This page gives calculated minimum optical phonon frequency, elastic constant C12, elastic constant C11 and elastic constant C44 for 16 crystals of three elements. The calculations were done in UPET at the PET-OMAD-S level.

| crystal | structure | min. optical phonon at Γ (cm⁻¹) | C12 (GPa) | C11 (GPa) | C44 (GPa) |
|---|---|---|---|---|---|
| Pt6GeSb | I4mm | 41.46 | 222 | 238.9 | 41 |
| TiTaCu2 | Heusler | 118.69 | 165 | 142.6 | 61 |
| WSiAs | P4/nmm | 106.02 | 164 | 212.4 | 102 |
| Ti2Ru3Mo | P4/mmm | 109.74 | 126 | 393.0 | 107 |
| TiTaAl2 | I4/mmm | 154.45 | 125 | 169.2 | 122 |
| TiAlCu2 | Heusler | 132.21 | 119 | 157.5 | 94 |
| ZrTiC2 | P-6m2 | 249.07 | 118 | 388.6 | 189 |
| LiCo2Ge | Heusler | 231.60 | 118 | 259.2 | 124 |
| ZrZnCu2 | Heusler | 134.40 | 114 | 154.1 | 48 |
| TiAlGa | I4_1md | 92.13 | 72 | 175.1 | 70 |
| SrCuGe3 | I4mm | 88.88 | 62 | 89.0 | 34 |
| CdCN2 | R-3m | 192.13 | 58 | 113.2 | 9 |
| Ga2AsP | P3m1 | 60.16 | 51 | 131.0 | 33 |
| BaAuAs | P6_3/mmc | 50.31 | 43 | 120.5 | 27 |
| Cd5Se4S | R3m | 23.50 | 43 | 77.2 | 13 |
| Si7Ge3Sn4 | R3m | 19.17 | 40 | 99.7 | 20 |

In terms of elastic constant C11, Cd5Se4S sits at the low end with 77.2 GPa and Ti2Ru3Mo at the high end with 393.0 GPa. On the whole, the elastic constant C44 and the elastic constant C11 go up together: a higher elastic constant C44 tends to come with a higher elastic constant C11. The trend breaks for TiAlCu2 and Pt6GeSb. TiAlCu2 has an elastic constant C44 of 94 GPa and Pt6GeSb one of 41 GPa, yet the elastic constant C11 is 157.5 GPa for TiAlCu2 and 238.9 GPa for Pt6GeSb, so lower for TiAlCu2.